Calculated here with LDA in SIESTA: band gaps of 10 crystals that contain scandium, one row per crystal. Before these calculations, all crystal structures had been relaxed with r2SCAN. The mean atomic mass follows from the formula alone and is not an output of the runs.

| crystal | structure | mean atomic mass (u) | band gap (eV) |
|---|---|---|---|
| Ca2ScNbO6 | P4/mmm | 31.4 | 1.3 |
| Sc5GaN6 | P4/mmm | 31.5 | 0.0 |
| Sc2AlInN4 | C2/m | 36.0 | 1.5 |
| Sc3In2N5 | Immm | 43.5 | 0.9 |
| Y2Sc4AlIn3N10 | C2 | 43.5 | 1.1 |
| Sc3GaIn4N8 | P3m1 | 48.5 | 0.9 |
| Y2ScInN4 | I4/mmm | 49.2 | 0.5 |
| ScGa2 | P6/mmm | 61.5 | 0.0 |
| ScZrGa2Ge2 | Amm2 | 70.1 | 0.0 |
| ScRuGe | P-62m | 72.9 | 0.0 |

Those that contain indium, 5 in number, average a band gap of 1.0 eV. For the other crystals the mean is 0.3 eV. As a rule, though with exceptions, the mean atomic mass is lower in crystals whose band gap is larger. An exception is Sc3GaIn4N8 against Sc5GaN6. Its band gap is larger (0.9 eV against 0.0 eV), yet its mean atomic mass is higher (48.5 u against 31.5 u).